For 13 crystals of space group P6_3/mmc, the volume per atom, formation energy and maximum atomic spin moment were calculated with PBEsol in VASP and collected in the table below.

| crystal | volume per atom (Å³) | formation energy (eV/atom) | max. spin moment of an atom (μB) |
|---|---|---|---|
| NbMn2 | 12.7 | -0.204 | 0.0 |
| Co3W | 11.1 | -0.136 | 0.3 |
| LiTlFe2 | 14.9 | 0.434 | 2.4 |
| Fe3Ge | 11.5 | -0.137 | 2.1 |
| CsCuBr3 | 28.7 | -1.033 | 0.3 |
| Cr4AlN3 | 9.7 | -0.470 | 2.1 |
| Co2Pd | 12.2 | 0.226 | 1.9 |
| TiCd2 | 19.4 | 0.139 | 1.0 |
| AlNi3 | 10.9 | -0.439 | 0.2 |
| VC | 9.1 | -0.236 | 0.0 |
| Co3Mo | 11.1 | -0.108 | 0.3 |
| Lu2In3Co | 20.6 | -0.279 | 0.2 |
| TiMnN2 | 8.7 | -1.058 | 2.2 |

The maximum atomic spin moment of a crystal here gave no useful indication of its formation energy.